## The minimum optical phonon frequency and density of crystals that contain tin

We calculated the minimum optical phonon frequency and density for 11 crystals that contain tin with MACE-MPA-0+D3(BJ) in MACE. The results are given in the table. Unlike the other columns, the mean atomic mass was not calculated but taken from the chemical formula.

| crystal | min. optical phonon at Γ (cm⁻¹) | density (g/cm³) | mean atomic mass (u) |
|---|---|---|---|
| SnO2 (P4_2/mnm) | 99 | 6.8 | 50.24 |
| ZnSnO2 (P2_1/m) | 62 | 6.2 | 54.02 |
| ZrSnS4 (Imma) | 45 | 4.1 | 56.36 |
| SnSiO4 (Cc) | 41 | 3.6 | 35.13 |
| TiSnSeS3 (P3m1) | 29 | 4.4 | 56.95 |
| GeSn2Se6 (C2/m) | 28 | 5.9 | 87.10 |
| MgSn5O6 (P4mm) | 28 | 5.5 | 59.49 |
| TiSn4S10 (P-3m1) | 18 | 4.3 | 56.22 |
| BaSn2PbO6 (Amm2) | -40 | 7.9 | 67.79 |
| KYSn2O6 (Amm2) | -59 | 5.7 | 46.14 |
| BaSc2SnO6 (R32) | -173 | 5.3 | 44.19 |

The minimum optical phonon frequency was highest for SnO2 and lowest for BaSc2SnO6, with values of 99 cm⁻¹ and -173 cm⁻¹. Comparing the columns for mean atomic mass and minimum optical phonon frequency revealed no clear tendency in either direction. A negative number in the phonon table did not mean a frequency below zero. It stood for an imaginary frequency, which told us that this form of the structure was not stable. Whether all of these crystals can actually be made was not settled by the calculations, and some of them exist only on paper.